Calculated Fermi velocity and density of states near the Fermi level of crystals that contain ruthenium

We calculated the Fermi velocity and density of states near the Fermi level of 9 crystals that contain ruthenium with LDA in FLEUR, and the table summarizes the results. The crystal structures had been relaxed with PBE before these calculations. No calculation was needed for the mean atomic mass, since it follows from the formula.

```
crystal,mean Fermi velocity (×10⁵ m/s),DOS within 0.2 eV of the Fermi level (states/eV per atom),mean atomic mass (u)
Ag2AuRu (Pmm2),3.5,0.7,128.4
NbIrRu2 (Heusler),2.3,2.0,121.8
NbCoRuMo (Pmmm),4.3,1.1,87.2
ZrCrRu2 (P4/mmm),2.1,1.1,86.3
Co2AgRu (P3m1),3.0,1.0,81.7
NbAlRu2 (P4/mmm),4.4,0.3,80.5
ScRu (CsCl type),4.9,1.0,73.0
Al2CuRu (P4/mmm),6.5,0.3,54.6
CoRuSi2 (P4/mmm),3.8,0.5,54.0
```

The Fermi velocity is highest for Al2CuRu (6.5 ×10⁵ m/s) and lowest for ZrCrRu2 (2.1 ×10⁵ m/s). The density of states near the Fermi level and the Fermi velocity tend to move in opposite directions here: a higher density of states near the Fermi level usually comes with a lower Fermi velocity. ScRu and CoRuSi2 go against this trend. ScRu has the higher density of states near the Fermi level of the two (1.0 states/eV per atom against 0.5 states/eV per atom), yet its Fermi velocity (4.9 ×10⁵ m/s) is higher than that of CoRuSi2 (3.8 ×10⁵ m/s).